Sommerfeld coefficient, maximum lasting d-shell moment and maximum instantaneous d-shell moment for crystals that contain nickel, as calculated

For 17 crystals that contain nickel, the table gives the Sommerfeld coefficient, maximum lasting d-shell moment and maximum instantaneous d-shell moment. These are calculated values, obtained with PBEsol+DMFT in w2dynamics 1.1.5 on the bands of Quantum ESPRESSO 7.5. The crystal structures used here had been relaxed beforehand with r2SCAN. The calculations assume a paramagnet at 600 K. Note the difference in origin: the mean atomic mass follows from the formula, while the other values were calculated.

| crystal | Sommerfeld coefficient γ (mJ/(K²·mol of atoms)) | max. lasting moment of a d shell (μB) | mean atomic mass (u) | max. instantaneous moment of a d shell (μB) |
|---|---|---|---|---|
| SrNi2Ge2 (I4/mmm) | 1.7 | 0.07 | 70.05 | 0.982 |
| Zr6NiGe2 (P-62m) | 2.5 | 0.05 | 83.48 | 1.073 |
| InNi3 (P6_3/mmc) | 6.3 | 0.18 | 72.72 | 1.003 |
| AlNiCu2 (P4/mmm) | 1.3 | 0.06 | 53.19 | 0.944 |
| Al2NiCu (Heusler) | 0.6 | 0.00 | 44.05 | 0.913 |
| Ni3Pt (Cu3Au type) | 10.2 | 0.33 | 92.79 | 1.056 |
| TiNiSi4 (R-3m) | 0.9 | 0.14 | 36.48 | 1.649 |
| Ta4NiPt (I422) | 2.1 | 0.04 | 162.93 | 1.078 |
| ZnNiSb (half-Heusler) | 0.9 | 0.04 | 81.94 | 0.920 |
| FeCo8Ni3 (P-31m) | 15.4 | 1.75 | 58.62 | 2.364 |
| Sr2Ni2S5O (Amm2) | 1.1 | 0.15 | 46.89 | 1.066 |
| Al3NiCu2 (P-3m1) | 0.5 | 0.02 | 44.46 | 0.919 |
| CaNiGe (P4/nmm) | 2.1 | 0.09 | 57.13 | 0.975 |
| Ni2CuSn3 (R-3c) | 1.1 | 0.06 | 89.51 | 0.968 |
| TiNiSiGe (Pmn2_1) | 0.7 | 0.04 | 51.82 | 1.639 |
| InNi2Cu (I4/mmm) | 1.1 | 0.05 | 73.94 | 0.962 |
| Sr2TiTaNi2As4 (C222) | 1.7 | 0.28 | 82.11 | 1.639 |

If we compare two crystals, the one with the larger Sommerfeld coefficient will in most cases also have the larger maximum lasting d-shell moment. One exception: Ta4NiPt has a larger Sommerfeld coefficient than TiNiSi4 (2.1 mJ/(K²·mol of atoms) against 0.9 mJ/(K²·mol of atoms)), while its maximum lasting d-shell moment is smaller (0.04 μB against 0.14 μB). The Sommerfeld coefficient is largest for FeCo8Ni3, at 15.4 mJ/(K²·mol of atoms), and smallest for Al3NiCu2, at 0.5 mJ/(K²·mol of atoms).